SIESTA was used with PBEsol to calculate minimum direct gaps. The calculations cover 16 crystals of space group P3m1. The table below gives the results. The crystal structures were relaxed beforehand with r2SCAN. Mean atomic masses are taken from the chemical formulas. They are not outputs of the calculations. Calculations of this kind do not establish that a crystal can be made. Some of the crystals here exist only on paper.

```
crystal     minimum direct gap (eV)  mean atomic mass (u)
Si3GeO8                        4.97                 23.74
In3AsP2                        0.22                 80.22
YAgSe2                         1.76                 88.68
ScGaN2                         2.22                 35.67
Cd2SeS                         0.75                 83.96
Al5GaAs3P3                     1.56                 43.53
La2YSc3O9                      3.11                 43.04
Al5GaN6                        3.37                 24.06
Ga3AlN4                        2.35                 36.52
Al5GaAs6                       1.41                 54.51
Al5GaP6                        2.16                 32.54
YSc3Al2O9                      3.06                 28.12
Cd4Hg2SeS5                     0.15                 90.84
Al3InN4                        1.51                 31.47
Al5GaSb6                       0.73                 77.93
YAgTe2                         1.64                112.99
```

For Si3GeO8, the minimum direct gap is 4.97 eV. No other crystal in the table reaches this value. At the other end, Cd4Hg2SeS5 has the smallest minimum direct gap, 0.15 eV. As a rule, the mean atomic mass is lower in crystals whose minimum direct gap is larger. YAgTe2 and Al5GaSb6 are an example of an exception. Although the minimum direct gap of YAgTe2 is larger, at 1.64 eV against 0.73 eV, its mean atomic mass is higher, at 112.99 u against 77.93 u.